For 7 films that contain lithium, the minimum direct gap, ionisation energy and electron affinity were calculated with HSE06, using VASP. The results are given in the table below. The structures entering these calculations were taken from an earlier relaxation with PBEsol.

```
crystal          crystal structure                     film  minimum direct gap (eV)  ionisation energy (eV)  electron affinity (eV)
LiMgN(101)                       –  12 Å, Li at the surface                     2.12                   3.865                    1.75
LiMgAs(100)                 P4/nmm                    7.9 Å                     0.68                   3.762                    3.08
Li2O(311)                        –  14 Å, Li at the surface                     4.15                   5.077                    1.18
Li3Mg4CuN4(101)                  –  12 Å, Cu at the surface                     2.30                   4.233                    1.98
Li4NF(001)                  I4_1/a                    7.4 Å                     1.74                   2.955                    1.39
LiAg2Br3(100)                 Cmmm                    8.4 Å                     3.26                   5.868                    3.51
Li9AgO5(311)                     –  14 Å, Ag at the surface                     2.13                   5.074                    3.00
```

The table shows a tendency for the ionisation energy to be higher in crystals whose minimum direct gap is larger. One exception concerns Li2O(311) and LiAg2Br3(100). The minimum direct gap is larger for Li2O(311) (4.15 eV) than for LiAg2Br3(100) (3.26 eV), while the ionisation energy of Li2O(311), at 5.077 eV, is lower than that of LiAg2Br3(100), at 5.868 eV.

For LiMgN(101) and Li9AgO5(311), the minimum direct gap is nearly equal (2.12 eV and 2.13 eV), while the ionisation energy differs markedly (3.865 eV and 5.074 eV). Among these crystals, the minimum direct gap of Li2O(311) is the largest, at 4.15 eV. That of LiMgAs(100) is the smallest, at 0.68 eV.